# Density and mean nearest-neighbour distance across a set of crystals of space group R32 that contain oxygen

The table below lists the density and mean nearest-neighbour distance of 11 crystals of space group R32 that contain oxygen. All values were calculated with MACE-MPA-0+D3(BJ) in MACE. One point to remember is that some of these crystals exist only on paper. Calculations of this kind do not show whether they can all be made.

| crystal | density (g/cm³) | mean nearest-neighbour distance (Å) |
|---|---|---|
| AlBiO3 | 7.708 | 2.02 |
| LuAlO3 | 7.602 | 1.99 |
| LaLuAl2O6 | 7.396 | 1.98 |
| NaLiTa2O6 | 7.114 | 2.03 |
| GaInO3 | 6.803 | 2.04 |
| KLiBi2O6 | 6.745 | 2.16 |
| AlInO3 | 5.918 | 1.97 |
| SrZr3O6 | 5.722 | 2.13 |
| ScInO3 | 5.559 | 2.11 |
| ScGaO3 | 5.011 | 2.00 |
| ScAlO3 | 3.935 | 1.96 |

- Among these crystals, the density is highest for AlBiO3, where it reaches 7.708 g/cm³. It is lowest for ScAlO3, at 3.935 g/cm³.
- It is natural to ask whether the density and the mean nearest-neighbour distance are linked. For the crystals in this table, there is no clear sign that they are.
- Consider the series ScAlO3 3.935 g/cm³, ScGaO3 5.011 g/cm³, ScInO3 5.559 g/cm³. Only one element changes here, each time to the next one down the same group, and the density goes up at each step.